The table gives substitution energy and change in volume per atom for 10 cadmium-doped crystals that contain phosphorus, calculated with PBE in VASP.

| crystal | crystal structure | defect | substitution energy (eV) | change in volume (%) |
|---|---|---|---|---|
| CaCuP | P6_3/mmc | Cd-doped, cell of 24 atoms | 1.456 | 3.17 |
| AlGa2PN2 | Cm | Cd-doped, cell of 24 atoms | 1.111 | 1.78 |
| Al3GaAsP3 | Pmm2 | Cd-doped, cell of 32 atoms | 1.555 | 1.30 |
| Al2AsP | P-4m2 | Cd-doped, cell of 32 atoms | 1.754 | 1.29 |
| Al3As2P | Cm | Cd-doped, cell of 36 atoms | 1.703 | 1.17 |
| Au2P3 | C2/m | Cd-doped, cell of 30 atoms | 0.592 | 1.04 |
| Ga3SbAsP | P3m1 | Cd-doped, cell of 24 atoms | 0.476 | 0.93 |
| AlIn5P6 | Pm | Cd-doped, cell of 24 atoms | 0.966 | -0.23 |
| AlIn2As2P | P3m1 | Cd-doped, cell of 24 atoms | 0.821 | -0.32 |
| In3Sb2P | P3m1 | Cd-doped, cell of 24 atoms | 0.407 | -0.71 |

Crystals with a larger change in volume per atom mostly have a higher substitution energy as well. Cd-doped CaCuP and Cd-doped Al2AsP are an exception. The change in volume per atom of Cd-doped CaCuP, 3.17 %, exceeds that of Cd-doped Al2AsP, 1.29 %, yet the substitution energy of Cd-doped CaCuP is lower: 1.456 eV against 1.754 eV. The same holds for Cd-doped AlGa2PN2 compared with Cd-doped Al3As2P. The change in volume per atom of Cd-doped AlGa2PN2, 1.78 %, is larger than the 1.17 % of Cd-doped Al3As2P, yet its substitution energy, 1.111 eV, is lower than 1.703 eV. At the top of the range in change in volume per atom stands Cd-doped CaCuP, with 3.17 %. At the bottom stands Cd-doped In3Sb2P, with -0.71 %. The 3 crystals that contain indium have a mean change in volume per atom of -0.42 %. The others average 1.53 %. The defects are neutral. Their energies are for atoms exchanged with the pure elements.